### Table: maximum atomic spin moment and maximum gap near the Fermi level for antimony-doped crystals

We ran PBEsol calculations in CP2K on 7 antimony-doped crystals and collected their maximum atomic spin moment and maximum gap near the Fermi level in the table below.

```
crystal,crystal structure,defect,max. spin moment of an atom (μB),max. gap near the Fermi level (eV)
AgCSN,C2/c,"Sb-doped, cell of 32 atoms",0.51,1.7
TiSiO4,F-43m,"Sb-doped, cell of 24 atoms",0.50,1.8
HfGeO4,I4_1/a,"Sb-doped, cell of 24 atoms",0.48,2.0
Na3Ca2LiI2N2,Fmmm,"Sb-doped, cell of 30 atoms",0.48,0.2
HfTiO4,Pmn2_1,"Sb-doped, cell of 24 atoms",0.47,1.9
GeC3O8,C2,"Sb-doped, cell of 24 atoms",0.37,2.3
SiGeSn2O8,C2,"Sb-doped, cell of 24 atoms",0.36,1.4
```

The largest maximum gap near the Fermi level belongs to Sb-doped GeC3O8, with 2.3 eV, and the smallest maximum gap near the Fermi level to Sb-doped Na3Ca2LiI2N2, with 0.2 eV. In this table, the maximum gap near the Fermi level and the maximum atomic spin moment show no clear relation to each other.